For 6 single layers we calculated the ionisation energy and band gap with r2SCAN, using VASP, and the results are collected in the following table. All structures used here had first been relaxed with PBEsol.

| crystal | ionisation energy (eV) | band gap (eV) |
|---|---|---|
| PbSe | 4.5 | 1.574 |
| MoSe2 | 5.5 | 1.687 |
| MgSc2Se4 | 5.8 | 1.720 |
| InSe | 6.3 | 2.137 |
| GeI2 | 5.9 | 2.408 |
| SnSO4 | 8.3 | 4.791 |

Of the crystals in the table, SnSO4 has the largest band gap, at 4.791 eV, and PbSe has the smallest band gap, at 1.574 eV. As a rule of thumb for this table, the band gap is larger in crystals whose ionisation energy is higher. InSe and GeI2 go against this. Although InSe has the higher ionisation energy of the two, 6.3 eV against 5.9 eV, its band gap is smaller, 2.137 eV against 2.408 eV.